**Table of densities of states near the Fermi level for crystals of space group Pm-3n**

We calculated the densities of states near the Fermi level of 8 crystals of space group Pm-3n. The method was LAK, and the program was VASP 6.6.1. The atomic positions and cells had been relaxed with r2SCAN before these runs. Unlike the other columns, the mean atomic mass follows directly from the formula.

<table>
<tr><th>crystal</th><th>mean atomic mass (u)</th><th>DOS within 0.2 eV of the Fermi level (states/eV per atom)</th></tr>
<tr><td>V3Si</td><td>45.23</td><td>1.378</td></tr>
<tr><td>Ti3Sb</td><td>66.34</td><td>1.557</td></tr>
<tr><td>V3Sn</td><td>67.88</td><td>1.285</td></tr>
<tr><td>Ti3Ir</td><td>83.96</td><td>1.155</td></tr>
<tr><td>Ti3Hg</td><td>86.05</td><td>0.688</td></tr>
<tr><td>Mo3Sn</td><td>101.64</td><td>0.560</td></tr>
<tr><td>Nb3Pt</td><td>118.45</td><td>1.174</td></tr>
<tr><td>Ta3Sn</td><td>165.39</td><td>1.029</td></tr>
</table>

The density of states near the Fermi level and the mean atomic mass tend to move in opposite ways. A higher density of states near the Fermi level usually comes with a lower mean atomic mass. Ti3Hg and Nb3Pt are a counterexample. With 1.174 states/eV per atom against 0.688 states/eV per atom, Nb3Pt has the higher density of states near the Fermi level. But its mean atomic mass is higher: 118.45 u, against 86.05 u for Ti3Hg. A further case does not fit either. For Ta3Sn the density of states near the Fermi level is 1.029 states/eV per atom, and for Mo3Sn it is 0.560 states/eV per atom. The density of states near the Fermi level of Ta3Sn is therefore higher. Its mean atomic mass, however, is higher: 165.39 u for Ta3Sn and 101.64 u for Mo3Sn.